Crystals of space group P3m1: elastic constant C13, lattice parameter a and Poisson's ratio

Below are elastic constant C13, lattice parameter a and Poisson's ratio of 9 crystals of space group P3m1. All values come from r2SCAN+D3(BJ) calculations in the unnamed plane-wave code.

```
crystal       C13 (GPa)  a (Å)  Poisson's ratio
MgGeN2               70  3.194            0.273
W4TeS7               10  3.208            0.207
Mo4TeS7              11  3.211            0.217
YScInN3              97  3.324            0.251
GeSeS                11  3.503            0.241
GeSnSe2S2            11  3.626            0.251
SnSeS                11  3.742            0.241
In4TeSeS2            12  4.025            0.260
Mg4Hg2Te3Se3         32  4.416            0.366
```

Where the elastic constant C13 is higher, the Poisson's ratio is mostly higher as well. One exception is YScInN3 compared with Mg4Hg2Te3Se3: its elastic constant C13 is higher (97 GPa against 32 GPa), but its Poisson's ratio is lower (0.251 against 0.366). Whether every crystal listed here can be made is not settled by these calculations. Some are known only on paper.